The 8 crystals that contain carbon considered here were each calculated with r2SCAN, using the unnamed code, and their shear modulus, minimum direct gap, longitudinal speed of sound and elastic constant C11 are collected in the table.

| crystal | structure | shear modulus (GPa) | minimum direct gap (eV) | longitudinal speed of sound (km/s) | C11 (GPa) |
|---|---|---|---|---|---|
| Be2C | antifluorite | 242.8 | 4.648 | 14.6 | 605.98 |
| SiC | zinc blende | 203.2 | 5.048 | 12.4 | 413.68 |
| CO2 | I-42d | 137.3 | 8.973 | 10.3 | 335.58 |
| Si3SnC4 | P-43m | 159.7 | 2.089 | 9.6 | 349.95 |
| Mg2C | antifluorite | 88.6 | 1.957 | 9.3 | 300.16 |
| TiC | zinc blende | 46.5 | 0.697 | 7.9 | 208.36 |
| Na2PdC2 | P-3m1 | 21.5 | 1.089 | 4.9 | 50.07 |
| ThIn4C4 | I4/m | 50.6 | 0.855 | 4.8 | 209.56 |

For most pairs of crystals in the table, the one with the higher longitudinal speed of sound also has the higher shear modulus. CO2 and Si3SnC4 go against this tendency. CO2 has the higher longitudinal speed of sound of the two (10.3 km/s against 9.6 km/s). Yet its shear modulus is lower: 137.3 GPa against 159.7 GPa. The longitudinal speed of sound ranges from 4.8 km/s for ThIn4C4 to 14.6 km/s for Be2C.